I ran r2SCAN calculations in GPAW 26.7.0 for 16 crystals of three elements, and the table gives their band gaps. I took the structures from an earlier relaxation with r2SCAN+rVV10. I did not calculate the mean atomic mass. It comes directly from the chemical formula.

```
crystal  structure  band gap (eV)  mean atomic mass (u)
SiGeC        P-3m1           0.00                    38
TaSi2C3       P3m1           0.00                    46
CoPSe3         R-3           0.00                    65
Si2GeC3       P3m1           0.00                    27
Ge2PbC        P3m1           0.00                    91
Pb2SeS      P4/nmm           0.54                   131
TiPt2S6      P-31m           0.93                    70
WMo3S8        Pmm2           1.01                    61
Ge4Se3S        P-1           1.09                    70
Ge4Se3S         Cm           1.10                    70
Ge4Se3S         Pm           1.12                    70
Ag2WSe4      I-42m           1.16                   102
Ge2SeS      Pmn2_1           1.19                    64
SnPS3          R-3           1.69                    49
ZnGe2H6     P2_1/c           2.81                    24
ZnH6C2      P2_1/c           4.69                    11
```

For the crystals that contain silicon, 3 in all, the mean band gap comes to 0.00 eV, against 1.33 eV for the remaining ones. The mean atomic mass does not follow the band gap in any clear way here.